## Density and volume per atom in crystals of space group Cmmm

The following table contains calculated density and volume per atom for 7 crystals of space group Cmmm. The calculations used MS2 as implemented in GPAW.

```
crystal  density (g/cm³)  volume per atom (Å³)
TaW                18.42                  16.4
TiSiO4              4.21                   9.2
TiAl2W              7.72                  15.4
TiVSi2              4.69                  13.7
SnSiO4              5.88                   9.9
TaGe               11.25                  18.7
TiTaAl2             7.26                  16.2
```

A larger volume per atom tends to accompany a higher density, though not in every case. Although TiVSi2 has a larger volume per atom than SnSiO4 (13.7 Å³ and 9.9 Å³), its density of 4.69 g/cm³ is lower than the 5.88 g/cm³ of SnSiO4. The relation used is density = 1.6605 × (mean atomic mass / volume per atom), where the mass is in u, the volume in Å³ and the density in g/cm³. The 3 crystals in the table that contain silicon differ in mean volume per atom from the others: 10.9 Å³ compared with 16.7 Å³. Although their volume per atom is almost equal, 16.4 Å³ for TaW and 16.2 Å³ for TiTaAl2, the two differ clearly in density: 18.42 g/cm³ against 7.26 g/cm³.